Maximum zone-centre phonon frequency without LO shift and density of crystals that contain germanium

The following data cover 6 crystals that contain germanium. For each crystal they give the maximum zone-centre phonon frequency without LO shift and density, calculated with PET-MAD-S 1.6+D3(BJ) in UPET 0.3.1.

```
crystal   structure  max. phonon at Γ, no LO shift (cm⁻¹)  density (g/cm³)
HfGeSeS3       P3m1                                388.86              5.4
CaGeF4       P4/nmm                                531.46              4.0
Cs2GeF6       Fm-3m                                585.79              4.2
SiGeN2          R3m                                958.84              4.0
GeO2         P6_222                               1042.37              3.6
Cs2GeH6       Fm-3m                               1803.22              3.6
```

Cs2GeH6 shows the highest maximum zone-centre phonon frequency without LO shift in the table, with 1803.22 cm⁻¹. HfGeSeS3 lies at the other end, with 388.86 cm⁻¹. Crystals with a higher density tend to have a lower maximum zone-centre phonon frequency without LO shift. A counterexample is found in Cs2GeF6 and CaGeF4. With 4.2 g/cm³ against 4.0 g/cm³, Cs2GeF6 has the higher density. With 585.79 cm⁻¹ against 531.46 cm⁻¹, its maximum zone-centre phonon frequency without LO shift is still higher than that of CaGeF4.